Densities of states near the Fermi level of crystals of space group Pm that contain germanium

Here are 14 crystals of space group Pm that contain germanium with their densities of states near the Fermi level. The values come from PBEsol calculations run in GPAW. Structures: relaxed earlier with PBE, then used as they were. The mean atomic mass column isn't a calculated result. It follows directly from the formula.

| crystal | DOS within 0.2 eV of the Fermi level (states/eV per atom) | mean atomic mass (u) |
|---|---|---|
| CoPtSiGe | 0.23 | 88.7 |
| PdPt5SiGe2 | 0.23 | 139.5 |
| Ni3RuSi2Ge2 | 0.25 | 59.8 |
| PdPt3Si2Ge2 | 0.26 | 111.6 |
| Pt3IrSi2Ge2 | 0.27 | 122.4 |
| Ni2Pt2Si3Ge | 0.27 | 83.1 |
| HfTi3Si3Ge | 0.31 | 59.9 |
| Ni2Pd2SiGe3 | 0.33 | 72.0 |
| CoPdSiGe | 0.37 | 66.5 |
| HfW3Si3Ge | 0.43 | 110.9 |
| Co2AuPdGe4 | 0.44 | 89.0 |
| TiPd3Si3Ge | 0.52 | 65.5 |
| Ni3MoSi2Ge2 | 0.53 | 59.2 |
| Pt5RuSiGe2 | 0.54 | 138.9 |

The mean atomic mass hardly differs between CoPdSiGe (66.5 u) and TiPd3Si3Ge (65.5 u), yet the density of states near the Fermi level does: 0.37 states/eV per atom against 0.52 states/eV per atom. Within this table, knowing the mean atomic mass doesn't help much in guessing the density of states near the Fermi level.